### Table of mean nearest-neighbour distance, work function, density of states near the Fermi level and band gap for films with (11-20) faces

The table lists the mean nearest-neighbour distance, work function, density of states near the Fermi level and band gap of 8 films with (11-20) faces, calculated with PBEsol in VASP.

```
crystal,crystal structure,film,mean nearest-neighbour distance (Å),work function (eV),DOS within 0.2 eV of the Fermi level (states/eV per atom),band gap (eV)
Ta2AlC(11-20),R-3m,7.7 Å,2.29,3.806,0.60,0.00
Al3NiCu(11-20),P3m1,6.1 Å,2.41,4.647,0.36,0.00
ZrMoN2(11-20),P-6m2,8.9 Å,2.10,3.771,0.66,0.00
Sr5Si5Ge3Sn2(11-20),–,"11 Å, Sn at the surface",2.72,3.444,0.44,0.00
Ag2F(11-20),CdI2 type,5.9 Å,2.41,4.746,0.14,0.00
AlNiCu2(11-20),R-3m,6.5 Å,2.43,4.523,0.62,0.00
GdZnSi(11-20),P-6m2,10.2 Å,2.58,3.964,0.70,0.00
Li2Pt(11-20),P6/mmm,6.3 Å,2.42,3.812,0.29,0.00
```

The largest mean nearest-neighbour distance belongs to Sr5Si5Ge3Sn2(11-20) (2.72 Å) and the smallest to ZrMoN2(11-20) (2.10 Å). The mean nearest-neighbour distance does not follow the density of states near the Fermi level in any evident way in these data.